# Computed effective hole mass, effective electron mass and density of crystals of space group Cm that contain sulfur

The table lists the effective hole mass, effective electron mass and density of 11 crystals of space group Cm that contain sulfur, calculated with r2SCAN in VASP. The formula alone fixes the mean atomic mass, so it is not a calculated result.

```
crystal      hole mass (mₑ)  mean atomic mass (u)  electron mass (mₑ)  density (g/cm³)
MgZrS3                1.310                  42.3                0.64             3.20
MgPb4Se2S3            0.232                 110.7                0.24             7.03
Zn3Cd2SeS4            0.377                  62.8                0.16             4.67
Cd3Te2S               0.229                 104.1                0.10             5.45
Ag2HgSiTe3S           0.229                 107.4                0.14             6.07
Zn4Te2SeS             0.333                  78.5                0.16             5.26
Mg2Cd4Te5S            0.328                  97.4                0.15             4.95
Au2HgSnSe3S           0.489                 122.8                0.33             7.53
Zr2Sn2SeS7            0.726                  60.3                0.32             4.12
MgCd5S6               0.420                  64.9                0.18             4.32
Cd6SeS5               0.409                  76.1                0.14             4.86
```

Crystals with a larger effective hole mass mostly have a larger effective electron mass as well. Cd6SeS5 and MgPb4Se2S3 go against this tendency: Cd6SeS5 has the larger effective hole mass (0.409 mₑ against 0.232 mₑ), yet its effective electron mass is smaller (0.14 mₑ against 0.24 mₑ). Of the crystals, 4 contain tellurium. Their mean effective hole mass is 0.280 mₑ, compared with 0.566 mₑ for the rest.